The following table gives calculated volume per atom and formation energy for 15 crystals of space group I4/mmm. The calculations used PW91 and were carried out in SIESTA. The mean atomic mass is listed for reference only. It is taken from the formula and was not calculated.

```
crystal        volume per atom (Å³)  mean atomic mass (u)  formation energy (eV/atom)
Ba4ZrHfPb2O12                  15.8                    71                       -2.68
Sc3In2N5                       12.2                    43                       -1.25
Cs2HgPdI6                      43.6                   133                       -1.07
Be12Ni                          8.0                    13                        0.00
BaZn2P2                        21.2                    66                       -0.76
Cs2HgPdCl6                     31.3                    79                       -1.37
Y2Sc3N5                        12.9                    38                       -2.08
MgReBiSb                       23.5                   135                        0.41
Sc2InN3                        12.2                    41                       -1.43
MgHf4ZnI2N6                    15.3                    82                       -1.34
NiCu2                          11.5                    62                        0.03
BaHg2P2                        24.3                   120                       -0.59
BaReBiSb                       29.6                   164                        0.01
Be12Pt                          8.4                    23                       -0.11
BaCu2O2                        14.2                    59                       -1.10
```

In most rows, a higher mean atomic mass is paired with a larger volume per atom. Treat this as a tendency, not a rule. When MgReBiSb and Cs2HgPdCl6 are compared, the tendency is reversed: MgReBiSb has the higher mean atomic mass, 135 u against 79 u, yet its volume per atom is smaller, 23.5 Å³ against 31.3 Å³. The largest volume per atom in the table belongs to Cs2HgPdI6, and the smallest volume per atom belongs to Be12Ni. Cs2HgPdI6 and MgReBiSb are close in mean atomic mass, at 133 u and 135 u, while their volume per atom differs noticeably: 43.6 Å³ for Cs2HgPdI6, 23.5 Å³ for MgReBiSb.